The following table covers 10 crystals that contain europium and gives their density and mean nearest-neighbour distance as calculated with MACE-MPA-0 in MACE. The mean atomic mass column reflects the formula of each crystal, not a computed value.

| crystal | density (g/cm³) | mean atomic mass (u) | mean nearest-neighbour distance (Å) |
|---|---|---|---|
| SrEuAl6Ru4 (P6/mmm) | 6.13 | 67.15 | 2.66 |
| BaEuO2 (P4/mmm) | 6.83 | 80.32 | 2.69 |
| EuPd2Si2 (I4/mmm) | 7.71 | 84.19 | 2.61 |
| EuMg2Sb2 (P-3m1) | 4.97 | 88.82 | 2.97 |
| EuBi2BrO4 (P4/mmm) | 8.04 | 89.23 | 2.44 |
| Eu2Al5GaPt2 (Amm2) | 7.43 | 89.87 | 2.64 |
| EuCd2As2 (P-3m1) | 6.85 | 105.32 | 2.83 |
| EuPtGe3 (I4mm) | 9.06 | 112.99 | 2.65 |
| EuCd2SbAs (P3m1) | 6.84 | 114.69 | 2.90 |
| EuMg2Bi2 (P-3m1) | 6.53 | 123.71 | 3.04 |

The mean nearest-neighbour distance ranges from 2.44 Å for EuBi2BrO4 up to 3.04 Å for EuMg2Bi2. A larger mean nearest-neighbour distance usually goes with a lower density in this set. EuCd2SbAs and SrEuAl6Ru4 go the other way. EuCd2SbAs has the larger mean nearest-neighbour distance, 2.90 Å against 2.66 Å, and still its density is higher, 6.84 g/cm³ against 6.13 g/cm³. With a mean nearest-neighbour distance of 2.66 Å for SrEuAl6Ru4 and 2.65 Å for EuPtGe3, the two match closely, yet their densities differ clearly: 6.13 g/cm³ against 9.06 g/cm³.